### Mean nearest-neighbour distance and shear modulus computed for crystals of space group Imm2 that contain tin

The table lists mean nearest-neighbour distance and shear modulus for 11 crystals of space group Imm2 that contain tin, calculated with GFN1-xTB in tblite 0.8.0.

| crystal | mean nearest-neighbour distance (Å) | shear modulus (GPa) |
|---|---|---|
| Si4GeSnC4 | 2.001 | 93.5 |
| Si4Ge5Sn | 2.463 | 35.6 |
| Si4GeSn | 2.455 | 33.1 |
| Si3Ge5Sn2 | 2.470 | 32.2 |
| Si2Ge3Sn | 2.478 | 33.8 |
| Si4SnC5 | 1.923 | 121.1 |
| Si7GeSn2 | 2.453 | 34.0 |
| SiGeSn2 | 2.501 | 21.8 |
| Si3Ge2Sn | 2.462 | 31.6 |
| SiGe2Sn3 | 2.589 | 20.4 |
| SiGe7Sn2 | 2.503 | 31.5 |

Si4SnC5 has the highest shear modulus in the table, 121.1 GPa, and SiGe2Sn3 the lowest, 20.4 GPa. Where the mean nearest-neighbour distance is larger, the shear modulus is usually lower. Compare Si2Ge3Sn with Si3Ge2Sn: mean nearest-neighbour distance 2.478 Å and 2.462 Å, shear modulus 33.8 GPa and 31.6 GPa. Here the larger mean nearest-neighbour distance comes with the higher shear modulus. The same holds for Si4Ge5Sn and Si4GeSn. With 2.463 Å, Si4Ge5Sn has a larger mean nearest-neighbour distance than Si4GeSn at 2.455 Å, but its shear modulus of 35.6 GPa is higher than the value of 33.1 GPa found for Si4GeSn.